Calculations with G0W0@PBE in VASP 6.6.1 gave the minimum direct gaps of the 16 crystals that contain carbon shown below. All structures had been relaxed with PBE before these calculations. The mean atomic mass is not a computed result. It follows from the chemical formula.

<table>
<tr><th>crystal</th><th>mean atomic mass (u)</th><th>minimum direct gap (eV)</th></tr>
<tr><td>HfC (P6_3mc)</td><td>95.3</td><td>1.2</td></tr>
<tr><td>TiSiC2 (P6_3mc)</td><td>25.0</td><td>1.7</td></tr>
<tr><td>HfSi4C5 (P3m1)</td><td>35.1</td><td>1.8</td></tr>
<tr><td>TiSiC2 (R3m)</td><td>25.0</td><td>1.9</td></tr>
<tr><td>VAlC2 (R3m)</td><td>25.5</td><td>2.1</td></tr>
<tr><td>SiSnC2 (P3m1)</td><td>42.7</td><td>2.6</td></tr>
<tr><td>Sn2CO6 (C2)</td><td>38.4</td><td>3.8</td></tr>
<tr><td>GeSiC2 (P3m1)</td><td>31.2</td><td>3.9</td></tr>
<tr><td>SiC2 (P3m1)</td><td>17.4</td><td>4.0</td></tr>
<tr><td>BaC2 (I4/mmm)</td><td>53.8</td><td>4.2</td></tr>
<tr><td>CaC2 (I4/mmm)</td><td>21.4</td><td>4.3</td></tr>
<tr><td>GeSiC2 (P6_3mc)</td><td>31.2</td><td>4.5</td></tr>
<tr><td>CdCO3 (R-3c)</td><td>34.5</td><td>5.5</td></tr>
<tr><td>LiC (Immm)</td><td>9.5</td><td>5.6</td></tr>
<tr><td>SrCN2 (R-3m)</td><td>31.9</td><td>5.9</td></tr>
<tr><td>BaMgC2O6 (R-3m)</td><td>28.2</td><td>7.1</td></tr>
</table>

At the two ends of the range in minimum direct gap stand BaMgC2O6, with 7.1 eV, and HfC, with 1.2 eV. Sorting by minimum direct gap gives no consistent order in mean atomic mass. Dividing the table by whether the crystals contain oxygen gives 3 crystals with a mean minimum direct gap of 5.5 eV and a remainder with a mean of 3.4 eV.